I used VASP 6.6.1 with LDA to calculate the density and density of states near the Fermi level for 11 crystals of space group F-43m. The table gives the values I obtained. The mean atomic mass follows from the formula of each crystal and was not obtained from the calculations.

| crystal | mean atomic mass (u) | density (g/cm³) | DOS within 0.2 eV of the Fermi level (states/eV per atom) |
|---|---|---|---|
| FeCoRuSi | 61 | 8.918 | 0.701 |
| LiScAuSn | 92 | 8.670 | 0.538 |
| NbRuMo2 | 96 | 10.596 | 0.976 |
| Be5Pd | 25 | 4.906 | 0.135 |
| ZrNi5 | 64 | 9.115 | 1.113 |
| YMg4In | 50 | 3.579 | 0.643 |
| Li2AgPb | 82 | 7.834 | 0.256 |
| LiMgAuSn | 87 | 8.230 | 0.168 |
| TaAlNiAg | 94 | 10.746 | 0.525 |
| TiNbCo4 | 63 | 8.950 | 1.461 |
| Li2GaRh | 47 | 6.182 | 0.317 |

Of all the crystals in the table, TaAlNiAg has the highest density (10.746 g/cm³) and YMg4In the lowest (3.579 g/cm³). In general I found that a higher density goes together with a higher mean atomic mass, but not in every case. An example that breaks the pattern is FeCoRuSi compared with Li2AgPb. Its density (8.918 g/cm³) is higher than that of Li2AgPb (7.834 g/cm³), and still its mean atomic mass (61 u) is lower than the 82 u of Li2AgPb. The lower density of Li2AgPb compared with FeCoRuSi comes from the larger room its atoms take up, 17.432 Å³ per atom against 11.355 Å³. This more than makes up for its heavier atoms, since density is mean atomic mass over volume per atom. A further exception in my data is ZrNi5 compared with LiScAuSn. Although the density of ZrNi5 is higher (9.115 g/cm³, against 8.670 g/cm³ for LiScAuSn), its mean atomic mass is lower, at 64 u compared with 92 u. Although the atoms of LiScAuSn are heavier, it is less dense than ZrNi5 because they take up more room, 17.600 Å³ per atom against 11.680 Å³. Since density is the mean atomic mass over the volume per atom, this fully explains the difference. These results do not show that each crystal can be made. Some of them exist only on paper.